**Density of states near the Fermi level and net spin moment per atom of crystals of space group P4/mmm**

We calculated the density of states near the Fermi level and net spin moment per atom of 15 crystals of space group P4/mmm with optB88-vdW in SIESTA 5.4.2. The table gives the values. The crystal structures had been relaxed beforehand with PBEsol. The mean atomic mass in the table was not a result of the calculations but followed from the formula of each crystal.

| crystal | mean atomic mass (u) | DOS within 0.2 eV of the Fermi level (states/eV per atom) | net moment per atom (μB) |
|---|---|---|---|
| Fe4Co3Rh | 62.89 | 0.8 | 2.2 |
| MnFeNi5Pt | 74.92 | 0.8 | 1.2 |
| Fe6NiPd | 62.52 | 1.0 | 2.1 |
| Ti4NiRu5 | 75.55 | 0.9 | 0.0 |
| NaLaRu2O6 | 46.00 | 0.7 | 0.1 |
| FeRuBi2O6 | 67.09 | 0.5 | 0.5 |
| Mn4Fe5Pt | 69.41 | 1.2 | 1.4 |
| La2NiSiO6 | 46.06 | 0.2 | 0.1 |
| Ti4Co5Ni | 54.48 | 1.1 | 0.0 |
| Ti4NiRh5 | 76.47 | 0.9 | 0.0 |
| FeCoPt2 | 126.23 | 1.0 | 1.3 |
| SrLaFe2O6 | 43.42 | 0.3 | 0.6 |
| Fe5Pd4Pt | 90.00 | 0.6 | 1.6 |
| Ti4NiCu5 | 56.79 | 1.0 | 0.2 |
| MnGa2Ir | 96.65 | 0.4 | 0.6 |

Averaged over the 8 crystals that contain iron, the net spin moment per atom was 1.4 μB. For the other crystals, the mean was 0.1 μB. The mean atomic mass did not follow the net spin moment per atom in any clear way across these crystals. The results did not tell us which of these crystals can actually be made, and some of them have so far existed only on paper.